This table gives calculated values of the transverse speed of sound and elastic constant C13 for 10 crystals that contain rubidium, obtained with PBEsol in Quantum ESPRESSO 7.5.

| crystal | transverse speed of sound (km/s) | C13 (GPa) |
|---|---|---|
| RbAuTe (P6_3/mmc) | 1.4 | 11 |
| Rb2MgF4 (I4/mmm) | 2.4 | 24 |
| RbYTe2 (R-3m) | 1.9 | 19 |
| RbScS2 (R-3m) | 3.1 | 29 |
| RbCu4S3 (P4/mmm) | 2.1 | 45 |
| RbLiS (P4/nmm) | 2.4 | 18 |
| Rb2KTaO8 (I-42m) | 1.7 | 17 |
| Rb2IBrO6 (R3m) | 1.8 | 12 |
| CsRbBr2O6 (R3m) | 1.6 | 10 |
| CsRbSnF6 (P3m1) | 1.5 | 15 |

The transverse speed of sound is highest for RbScS2 (3.1 km/s) and lowest for RbAuTe (1.4 km/s). With some exceptions, the crystals with higher elastic constants C13 are also those with higher transverse speeds of sound.

The tendency does not hold for RbCu4S3 and Rb2MgF4. The elastic constant C13 of RbCu4S3, 45 GPa, is higher than that of Rb2MgF4, 24 GPa, but its transverse speed of sound, 2.1 km/s, is lower than the 2.4 km/s of Rb2MgF4. The mean transverse speed of sound is 2.5 km/s for the 3 crystals that contain sulfur and 1.8 km/s for all others.